Calculated elastic constant C12 and shear modulus of crystals that contain silicon

Using PET-OMAD-S as implemented in UPET, the elastic constant C12 and shear modulus were computed for 10 crystals that contain silicon. The table summarizes these values.

| crystal | C12 (GPa) | shear modulus (GPa) |
|---|---|---|
| In2PdSi2 (P-3m1) | 47.37 | 15 |
| MoSi4C5 (P3m1) | 112.81 | 117 |
| Hf2Si2PI (P4mm) | 65.88 | 44 |
| BaSi2 (P4_332) | 33.34 | 33 |
| VSi3C4 (P3m1) | 115.75 | 123 |
| SrSi2 (P6/mmm) | 72.72 | 16 |
| SiS2 (P3_221) | 25.29 | 19 |
| Hf4Ta5NbSi6 (P3) | 141.06 | 77 |
| Nb2SiAs (P6_3/mmc) | 103.34 | 72 |
| ZrPt2Si2 (I4/mmm) | 130.77 | 55 |

In this set, VSi3C4 stands at the top in shear modulus, with 123 GPa, and In2PdSi2 at the bottom, with 15 GPa. Crystals with a higher elastic constant C12 tend to have a higher shear modulus as well, although the relation is not strict. A case that does not fit is that of In2PdSi2 and SiS2. The elastic constant C12 is 47.37 GPa for In2PdSi2 and 25.29 GPa for SiS2, and the shear modulus is 15 GPa and 19 GPa, so the crystal with the higher elastic constant C12 here has the lower shear modulus. Likewise, SrSi2 has a higher elastic constant C12 than BaSi2 (72.72 GPa and 33.34 GPa, respectively), and yet its shear modulus is lower, with 16 GPa compared with 33 GPa.